The following table contains calculated values: the maximum zone-centre phonon frequency without LO shift and elastic constant C11 of 10 crystals that contain lead, obtained with PBEsol in GPAW.

| crystal | structure | max. phonon at Γ, no LO shift (cm⁻¹) | C11 (GPa) |
|---|---|---|---|
| Si6SnPb | R3m | 441 | 132 |
| PbTiO3 | cubic perovskite | 490 | 321 |
| CdPbAs2 | I-42d | 201 | 66 |
| SrPbO3 | cubic perovskite | 626 | 250 |
| TlPbI3 | cubic perovskite | 102 | 47 |
| NbRhPb | half-Heusler | 211 | 235 |
| Pb2SeS | P3m1 | 158 | 55 |
| Ag2PbAsI | P3m1 | 194 | 66 |
| HgPbTe2 | P4/mmm | 100 | 70 |
| Ni3Pb2O2 | R-3m | 519 | 120 |

In general, a higher elastic constant C11 goes together with a higher maximum zone-centre phonon frequency without LO shift. NbRhPb and Ni3Pb2O2 form an exception: with elastic constant C11 values of 235 GPa and 120 GPa, the maximum zone-centre phonon frequency without LO shift of NbRhPb (211 cm⁻¹) is lower than that of Ni3Pb2O2 (519 cm⁻¹).